Here are the band gaps I calculated for 17 crystals of four elements, using HSE03 as implemented in VASP 6.6.1. I should add that the structures used here had already been relaxed with LDA. The column with the mean atomic mass needs no calculation, as it is fixed by the formula.

| crystal | structure | mean atomic mass (u) | band gap (eV) |
|---|---|---|---|
| HgPbTeS | R3m | 142 | 0.457 |
| SnPbTeS | R3m | 121 | 0.589 |
| BiSb3Te4S2 | Cm | 115 | 0.272 |
| AlGaIn2Sb4 | Pmm2 | 102 | 0.875 |
| AlGaIn2As4 | Pmm2 | 78 | 1.119 |
| AlGa4In3As8 | Pm | 78 | 1.065 |
| Rb2TeBr3Cl3 | Fmm2 | 72 | 2.391 |
| Ba2TiPbO6 | Amm2 | 63 | 1.487 |
| Lu2ScGaO6 | P-6m2 | 56 | 4.538 |
| ZrHf2TiO8 | P-42m | 52 | 4.907 |
| Al2GaSbP2 | P3m1 | 51 | 0.603 |
| V2ZnCdO7 | C2 | 36 | 3.423 |
| Y2Al3GaN6 | P3m1 | 34 | 1.423 |
| Al5InPN5 | P3m1 | 29 | 0.000 |
| Sc2Al3GaN6 | P3m1 | 27 | 1.985 |
| Al5GaPN5 | P3m1 | 25 | 0.000 |
| Al5BPN5 | P3m1 | 21 | 2.155 |

I looked for a link between the band gap and the mean atomic mass, but within this table there is none that stands out. The 4 crystals that contain oxygen have a mean band gap of 3.589 eV, while the others average 0.995 eV.